Comparing effective hole mass and minimum direct gap among crystals that contain cadmium

For 16 crystals that contain cadmium, the effective hole mass and minimum direct gap were computed with rSCAN. The program used was VASP. The table summarises the results. These calculations start from crystal structures that had been relaxed with r2SCAN. Unlike the other columns, the mean atomic mass does not come from the calculations but from the formula of each crystal.

\begin{tabular}{lrrr}
\hline
crystal & hole mass (mₑ) & mean atomic mass (u) & minimum direct gap (eV) \\
\hline
Mg3Zn2Cd3S8 (Pm) & 0.583 & 49.84 & 2.398 \\
ZnBeCd3Te4Se (C222) & 0.254 & 100.10 & 1.360 \\
Mg3Zn2Cd3Te8 (Pm) & 0.342 & 97.61 & 1.597 \\
ZnCd3HgTe4Se (C222) & 0.160 & 119.26 & 0.710 \\
MgCd5SeS5 (P31m) & 0.465 & 68.80 & 1.801 \\
Mg3Zn2Cd3Se8 (Pm) & 0.412 & 73.29 & 1.749 \\
CdPb3S4 (Pmmm) & 0.121 & 107.78 & 0.506 \\
ZnCd5SeS5 (P31m) & 0.406 & 72.23 & 1.540 \\
CaCdHg6S8 (P-42m) & 0.224 & 100.78 & 0.536 \\
CaBe6CdS8 (P-42m) & 0.963 & 28.94 & 3.398 \\
MgZnCd3Te4Se (C222) & 0.265 & 101.63 & 1.397 \\
CaZn6CdS8 (P-42m) & 0.559 & 50.08 & 2.438 \\
La2CdNiO6 (R-3) & 1.820 & 54.49 & 1.622 \\
CdPbSe2 (P6\_3mc) & 1.263 & 119.39 & 1.605 \\
CdPb2Te3 (P-3m1) & 0.445 & 151.60 & 1.132 \\
BeCd4Te3Se2 (Cm) & 0.275 & 99.94 & 1.046 \\
\hline
\end{tabular}

The table suggests a connection between minimum direct gap and effective hole mass. Crystals with a larger minimum direct gap usually show a larger effective hole mass as well. The tendency does not hold for every pair. Compare CaZn6CdS8 and La2CdNiO6: CaZn6CdS8 has the larger minimum direct gap (2.438 eV against 1.622 eV), while its effective hole mass is smaller (0.559 mₑ against 1.820 mₑ). The same kind of deviation appears for Mg3Zn2Cd3Te8 and CdPb2Te3. The minimum direct gap is larger for Mg3Zn2Cd3Te8 (1.597 eV) than for CdPb2Te3 (1.132 eV), and yet Mg3Zn2Cd3Te8 has the smaller effective hole mass, 0.342 mₑ compared with 0.445 mₑ. Averaged over the 3 crystals that contain calcium, the minimum direct gap comes to 2.124 eV, compared with 1.420 eV for the others.